The density and lattice parameter a of crystals of space group P-4m2 that contain carbon

Below are calculated density and lattice parameter a for 9 crystals of space group P-4m2 that contain carbon. The calculations used LDA and ran in GPAW 26.7.0. The mean atomic mass is bookkeeping. It follows from the formula of each crystal.

```
crystal	density (g/cm³)	a (Å)	mean atomic mass (u)
SiPbC2	8.03	3.337	64.8
WSiC2	8.56	3.113	59.0
HfSiC2	7.54	3.265	57.6
SiSnC2	5.63	3.281	42.7
NbSiC2	5.03	3.173	36.3
CaScGaC2	3.75	3.887	35.8
Si7C	2.55	3.625	26.1
TiSiC2	3.64	3.157	25.0
SiC3	3.41	2.768	16.0
```

There is a clear trend. A higher mean atomic mass tends to come with a higher density. A few crystals may break it. SiPbC2 and WSiC2 go against the trend. The mean atomic mass is 64.8 u for SiPbC2 and 59.0 u for WSiC2. But the density is 8.03 g/cm³ for SiPbC2 and 8.56 g/cm³ for WSiC2, so it is lower for SiPbC2.

More room per atom explains the result. At 13.403 Å³, the atoms of SiPbC2 have more space than those of WSiC2, at 11.449 Å³. This outweighs their greater mass and makes SiPbC2 the less dense crystal. The density ranges from 2.55 g/cm³ for Si7C up to 8.56 g/cm³ for WSiC2.